# Calculated mean nearest-neighbour distance, formation energy, density and band gap for crystals of space group R32

Here are 14 crystals of space group R32. The mean nearest-neighbour distance, formation energy, density and band gap in each row come from PBE calculations run in VASP.

```
crystal     mean nearest-neighbour distance (Å)  formation energy (eV/atom)  density (g/cm³)  band gap (eV)
K2Si3C                                     2.35                       0.454              1.7          0.000
Pb5As                                      3.44                       0.076             10.4          0.000
Ta3Nb3Sb2                                  2.72                      -0.191             11.9          0.000
VW2N3                                      2.15                      -0.535             13.0          0.000
InBiO3                                     2.25                      -1.325              8.1          1.742
CrSbO3                                     2.09                      -1.395              5.9          0.247
SrSnBi2O6                                  2.15                      -1.481              6.9          0.685
RbHg2BO3F2                                 1.93                      -1.527              4.9          0.956
CaHfS3                                     2.60                      -1.723              4.4          1.735
Sc2TiBiO6                                  2.01                      -2.594              5.7          0.000
SrNbAl2O6                                  1.97                      -2.624              5.2          0.000
SrZrAl2O6                                  1.98                      -2.999              5.2          3.490
YScAl2O6                                   1.95                      -3.230              4.7          3.998
LuYSc2O6                                   2.11                      -3.424              5.9          3.534
```

Crystals with a higher formation energy mostly have a larger mean nearest-neighbour distance too. Compare RbHg2BO3F2 and LuYSc2O6. The formation energy of RbHg2BO3F2 is higher, -1.527 eV/atom against -3.424 eV/atom, but its mean nearest-neighbour distance is smaller: 1.93 Å against 2.11 Å. The formation energy ranges from -3.424 eV/atom for LuYSc2O6 up to 0.454 eV/atom for K2Si3C.